# Table of surface energy and band gap for films with (110) faces that contain arsenic

For 9 films with (110) faces that contain arsenic, the surface energy and band gap given below were calculated with PBEsol using SIESTA 5.4.2.

```json
[
  {"crystal": "ScTaGa2As2(110)", "crystal structure": "F222", "film": "6.6 Å", "surface energy (J/m²)": 1.3, "band gap (eV)": 0.00},
  {"crystal": "MnPtAs(110)", "crystal structure": "half-Heusler", "film": "4.2 Å", "surface energy (J/m²)": 1.4, "band gap (eV)": 0.00},
  {"crystal": "TaAs2(110)", "crystal structure": "C2/m", "film": "9.3 Å", "surface energy (J/m²)": 1.6, "band gap (eV)": 0.00},
  {"crystal": "NbAs(110)", "crystal structure": "I4_1md", "film": "6.1 Å", "surface energy (J/m²)": 2.1, "band gap (eV)": 0.00},
  {"crystal": "ZnGeAs2(110)", "crystal structure": "I-42d", "film": "8.1 Å", "surface energy (J/m²)": 0.7, "band gap (eV)": 0.41},
  {"crystal": "GaAs(110)", "crystal structure": "zinc blende", "film": "10.1 Å", "surface energy (J/m²)": 0.7, "band gap (eV)": 0.79},
  {"crystal": "AlAs(110)", "crystal structure": "zinc blende", "film": "16.1 Å", "surface energy (J/m²)": 0.9, "band gap (eV)": 0.93},
  {"crystal": "Ga3Sb2As(110)", "crystal structure": "Cmc2_1", "film": "8.3 Å", "surface energy (J/m²)": 0.5, "band gap (eV)": 1.17},
  {"crystal": "InAs(110)", "crystal structure": "zinc blende", "film": "4.3 Å", "surface energy (J/m²)": 0.5, "band gap (eV)": 1.62}
]
```

As the surface energy increases, the band gap tends to decrease. Take AlAs(110) and ZnGeAs2(110). The surface energy of AlAs(110) is higher, 0.9 J/m² against 0.7 J/m², but its band gap, 0.93 eV, is larger than that of ZnGeAs2(110), 0.41 eV.